**Calculated Fermi velocity, lattice parameter c and mean nearest-neighbour distance for crystals of the NiAs type**

What follows is a table of Fermi velocity, lattice parameter c and mean nearest-neighbour distance for 9 crystals of the NiAs type, computed with rSCAN in GPAW.

| crystal | mean Fermi velocity (×10⁵ m/s) | c (Å) | mean nearest-neighbour distance (Å) |
|---|---|---|---|
| SiGe | 11.593 | 5.796 | 2.6142 |
| PtBi | 9.074 | 5.553 | 2.8304 |
| PdBi | 8.978 | 5.753 | 2.8535 |
| PdSb | 8.771 | 5.649 | 2.7604 |
| GaP | 6.964 | 6.035 | 2.5682 |
| NbS | 5.502 | 6.614 | 2.5178 |
| HfS | 5.162 | 7.034 | 2.6073 |
| TiS | 2.696 | 6.403 | 2.4729 |
| TiSb | 2.635 | 6.198 | 2.8004 |

Crystals with a higher Fermi velocity mostly have a smaller lattice parameter c, though not in every case. An exception shows up with SiGe, whose Fermi velocity of 11.593 ×10⁵ m/s is higher than that of PdSb (8.771 ×10⁵ m/s). Its lattice parameter c, 5.796 Å, is nonetheless larger than the 5.649 Å of PdSb.